Survey of crystals of space group R3m that contain selenium with respect to band gaps

For 9 crystals of space group R3m that contain selenium, the band gaps were calculated with HSE03 using VASP 6.6.1. The results are collected in the following table. The geometries were taken from an earlier relaxation carried out with r2SCAN. Unlike the other columns, the mean atomic mass is derived from the formula alone and was not calculated.

\begin{tabular}{lrr}
\hline
crystal & mean atomic mass (u) & band gap (eV) \\
\hline
Hg2TeSe & 151.94 & 0.000 \\
CdHgSeS & 106.01 & 0.562 \\
Ge4SnTe4Se & 99.86 & 0.646 \\
Cd2SeS & 83.96 & 1.489 \\
Zn4CdSe2S3 & 62.81 & 2.218 \\
Zn2SeS & 60.45 & 2.446 \\
Mg4CdSe2S3 & 46.38 & 2.975 \\
Be4CdSe2S3 & 40.26 & 2.928 \\
Mg2SeS & 39.91 & 3.571 \\
\hline
\end{tabular}

Across the table, the band gap tends to decrease as the mean atomic mass increases, though not in every case. The tendency does not hold for Mg4CdSe2S3 and Be4CdSe2S3: with 46.38 u the mean atomic mass of Mg4CdSe2S3 is higher than the 40.26 u of Be4CdSe2S3, while the band gap of Mg4CdSe2S3, 2.975 eV, is larger than that of Be4CdSe2S3, 2.928 eV. Of the crystals in the table, Mg2SeS has the largest band gap at 3.571 eV, and Hg2TeSe the smallest at 0.000 eV.